Calculated minimum direct gap, effective hole mass and formation energy of crystals that contain germanium

This table shows the minimum direct gap, effective hole mass and formation energy of 14 crystals that contain germanium. None of the values is measured: all were calculated in VASP with rev-vdW-DF2.

```json
[
  {"crystal": "Ge3Cl8 (P2_1/c)", "minimum direct gap (eV)": 1.6, "hole mass (mₑ)": 1.5, "formation energy (eV/atom)": -0.87},
  {"crystal": "YGeSb3Te7 (P3m1)", "minimum direct gap (eV)": 0.4, "hole mass (mₑ)": 0.1, "formation energy (eV/atom)": -0.38},
  {"crystal": "CaGeCl4 (P4/nmm)", "minimum direct gap (eV)": 3.2, "hole mass (mₑ)": 1.3, "formation energy (eV/atom)": -1.59},
  {"crystal": "GeSn7O8 (Cm)", "minimum direct gap (eV)": 1.6, "hole mass (mₑ)": 1.0, "formation energy (eV/atom)": -1.31},
  {"crystal": "Ge8TeSe4S3 (Pm)", "minimum direct gap (eV)": 0.7, "hole mass (mₑ)": 0.5, "formation energy (eV/atom)": -0.27},
  {"crystal": "Y2Ge2Te5 (P-3m1)", "minimum direct gap (eV)": 0.9, "hole mass (mₑ)": 0.6, "formation energy (eV/atom)": -0.79},
  {"crystal": "Si3GeS8 (I-42m)", "minimum direct gap (eV)": 1.3, "hole mass (mₑ)": 0.9, "formation energy (eV/atom)": -0.63},
  {"crystal": "Zn2GeO3 (P3m1)", "minimum direct gap (eV)": 1.1, "hole mass (mₑ)": 1.9, "formation energy (eV/atom)": -1.29},
  {"crystal": "MgTi2GeO6 (R3)", "minimum direct gap (eV)": 2.0, "hole mass (mₑ)": 6.9, "formation energy (eV/atom)": -2.77},
  {"crystal": "Ge2BiSbTe5 (P3m1)", "minimum direct gap (eV)": 0.4, "hole mass (mₑ)": 0.1, "formation energy (eV/atom)": -0.14},
  {"crystal": "GeSnSe2 (Pmn2_1)", "minimum direct gap (eV)": 0.8, "hole mass (mₑ)": 0.2, "formation energy (eV/atom)": -0.35},
  {"crystal": "GePSe3 (C2/m)", "minimum direct gap (eV)": 0.8, "hole mass (mₑ)": 0.4, "formation energy (eV/atom)": -0.13},
  {"crystal": "Ge4TeSeS2 (Pmm2)", "minimum direct gap (eV)": 0.5, "hole mass (mₑ)": 0.1, "formation energy (eV/atom)": -0.20},
  {"crystal": "Ge2Bi2Se5 (P-3m1)", "minimum direct gap (eV)": 0.3, "hole mass (mₑ)": 0.1, "formation energy (eV/atom)": -0.32}
]
```

Crystals with a larger effective hole mass tend to have a lower formation energy. GePSe3 and YGeSb3Te7 are one example that goes against this tendency. GePSe3 has the larger effective hole mass (0.4 mₑ against 0.1 mₑ), but its formation energy is higher: -0.13 eV/atom against -0.38 eV/atom.